Results on shear modulus and effective hole mass for crystals of space group R-3m

This report covers 7 crystals of space group R-3m. Their shear modulus and effective hole mass were obtained from PBE calculations carried out in SIESTA 5.4.2 and are given in the following table.

```
crystal     shear modulus (GPa)  hole mass (mₑ)
MgGeN2                    144.6            0.67
Sc2Al2InN5                125.5            0.64
ZnGeN2                    111.3            0.62
ScInN2                    101.7            0.43
YInN2                      76.0            0.63
SrMgS2                     34.9            0.47
Na2Sn2O3                   19.6            0.25
```

Of the crystals in the table, MgGeN2 has the highest shear modulus, at 144.6 GPa, and Na2Sn2O3 the lowest, at 19.6 GPa. A larger effective hole mass is, for the most part, accompanied by a higher shear modulus. The comparison of YInN2 with ZnGeN2 runs against this tendency. Although the effective hole mass of YInN2 is larger, at 0.63 mₑ compared with 0.62 mₑ, its shear modulus of 76.0 GPa is lower than the 111.3 GPa of ZnGeN2.